# Calculated ionisation energy, band gap and electron affinity of films with (11-20) faces

For 10 films with (11-20) faces, the ionisation energy, band gap and electron affinity were calculated with HSEsol, using the unnamed plane-wave code, and are collected in the table that follows. The geometries were not optimized anew: they had been relaxed beforehand with r2SCAN.

```
crystal            crystal structure              film  ionisation energy (eV)  band gap (eV)  electron affinity (eV)
In5Sb2AsP2(11-20)                R3m             6.5 Å                   5.285            0.9                   4.364
AlInBiAs(11-20)                  R3m            20.1 Å                   4.826            0.6                   4.233
In4CdSb4S(11-20)                 R3m             6.8 Å                   5.133            0.9                   4.218
Ga4SbAsP2(11-20)                 R3m            10.2 Å                   5.247            1.2                   4.086
NaCrS2(11-20)                   R-3m             7.1 Å                   5.277            1.5                   3.821
HgZnTe2(11-20)                   R3m             8.9 Å                   5.596            1.8                   3.814
Ga2BSbAs2(11-20)                P3m1             3.9 Å                   5.618            2.0                   3.664
Si3Sn(11-20)                    P3m1  10.0 Å, H-capped                   4.886            1.7                   3.211
Y2GaInN4(11-20)                 R-3m             8.4 Å                   4.278            1.7                   2.604
Cs2O(11-20)                     R-3m             4.1 Å                   2.588            1.7                   0.919
```

Of the crystals in the table, Ga2BSbAs2(11-20) has the largest band gap, at 2.0 eV, and AlInBiAs(11-20) the smallest, at 0.6 eV. In most cases, the crystals whose band gap is larger are those whose electron affinity is smaller. One exception is Ga2BSbAs2(11-20). Its band gap of 2.0 eV exceeds the 1.7 eV of Cs2O(11-20), while its electron affinity, at 3.664 eV, is larger than that of Cs2O(11-20), at 0.919 eV. If we separate the 4 crystals that contain indium from the rest, we find a mean band gap of 1.0 eV for them and of 1.6 eV for the others.